# Computed gap between filled and empty levels and maximum atomic spin moment for point defects in crystals that contain selenium

For 8 point defects in crystals that contain selenium, the table reports the gap between filled and empty levels and maximum atomic spin moment as calculated with r2SCAN in VASP 6.6.1.

| crystal | crystal structure | defect | gap between filled and empty levels (eV) | max. spin moment of an atom (μB) |
|---|---|---|---|---|
| Cr2CdSe4 | spinel | Cr vacancy, cell of 27 atoms | 0.000 | 3.17 |
| RuSe2 | Pa-3 | Ru-on-Se antisite, cell of 24 atoms | 0.326 | 1.25 |
| InCuSe2 | I-42d | W-doped, cell of 40 atoms | 0.000 | 0.77 |
| Mg2SnSe3 | Immm | Bi-doped, cell of 30 atoms | 0.000 | 0.30 |
| Mg2ZnSe2S | I-4m2 | 11.1% As | 0.380 | 0.30 |
| ZnBeSe2 | R3m | H interstitial, cell of 29 atoms | 1.064 | 0.26 |
| Al2CuAsSe2 | I-4m2 | Sb-doped, cell of 30 atoms | 0.176 | 0.17 |
| SnSe2O6 | Pa-3 | Al-doped, cell of 36 atoms | 0.000 | 0.09 |

The table places the Cr vacancy in Cr2CdSe4 at the top in maximum atomic spin moment with 3.17 μB and Al-doped SnSe2O6 at the bottom with 0.09 μB. The maximum atomic spin moment and the gap between filled and empty levels show no clear relation in this table.